Calculated mean nearest-neighbour distance and density of states near the Fermi level of crystals of space group Fm-3m

Calculations with PBEsol in VASP gave the mean nearest-neighbour distance and density of states near the Fermi level of 15 crystals of space group Fm-3m, which the table reports. The mean atomic mass follows from the chemical formula and is not a result of the calculations.

```
crystal     mean atomic mass (u)  mean nearest-neighbour distance (Å)  DOS within 0.2 eV of the Fermi level (states/eV per atom)
Ni7Pt                      75.74                                2.503                                                        1.6
Ce2AlFeO6                  45.91                                2.008                                                        1.1
Co3Pd                      70.80                                2.482                                                        1.1
Pt7Sb                     185.92                                2.807                                                        1.1
NaSr2TaS6                  57.15                                2.612                                                        0.8
LaNi2PbS6                  65.59                                2.432                                                        0.7
Cs2MoBr6                   93.47                                2.802                                                        0.7
La2TiFeSe6                 85.54                                2.576                                                        0.6
Ba2MgReO6                  58.12                                2.131                                                        0.5
La2TiVO6                   47.26                                2.098                                                        0.4
Ca2FeTeO6                  35.96                                2.135                                                        0.4
Na3Au                      66.48                                3.129                                                        0.3
Sr2FeWO6                   51.09                                2.111                                                        0.2
Sr2CuWO6                   51.86                                2.103                                                        0.2
NaW2O6                     54.07                                2.010                                                        0.1
```

As a tendency, the crystals with the larger mean nearest-neighbour distances also have the higher mean atomic masses. Ca2FeTeO6 and NaW2O6 depart from this tendency. The mean nearest-neighbour distance of Ca2FeTeO6 is larger (2.135 Å against 2.010 Å), but its mean atomic mass is lower (35.96 u against 54.07 u). The comparison of NaSr2TaS6 with Co3Pd gives a further exception. Although the mean nearest-neighbour distance of NaSr2TaS6 is larger (2.612 Å against 2.482 Å), its mean atomic mass is lower than that of Co3Pd (57.15 u against 70.80 u). Pt7Sb and Cs2MoBr6 have nearly the same mean nearest-neighbour distance (2.807 Å and 2.802 Å) but clearly different mean atomic masses (185.92 u and 93.47 u).